Calculated minimum direct gap and effective electron mass for crystals of space group I-4

Here I have collected minimum direct gap and effective electron mass for 9 crystals of space group I-4. All values were calculated with GLLB-SC, using GPAW. The structures used here come from earlier relaxations with PBEsol.

| crystal | minimum direct gap (eV) | electron mass (mₑ) |
|---|---|---|
| HfTiS4 | 3.366 | 1.34 |
| GaPO4 | 8.614 | 0.61 |
| Zn5Te4Se | 2.074 | 0.10 |
| AlInCu2Se4 | 1.366 | 0.11 |
| Li2CdSiSe4 | 4.296 | 0.30 |
| BeSO4 | 11.479 | 0.65 |
| MgCu2SnS4 | 1.507 | 0.19 |
| CdHgSnS4 | 2.087 | 0.19 |
| AlGaCu2Se4 | 1.680 | 0.12 |

Crystals with a larger effective electron mass tend to have a larger minimum direct gap as well, though not in every case. For HfTiS4 and GaPO4 the order is different: HfTiS4 has the larger effective electron mass (1.34 mₑ versus 0.61 mₑ), while its minimum direct gap (3.366 eV) is smaller than that of GaPO4 (8.614 eV). For the 3 entries that contain copper, the mean minimum direct gap is 1.518 eV. The remaining entries give 5.319 eV.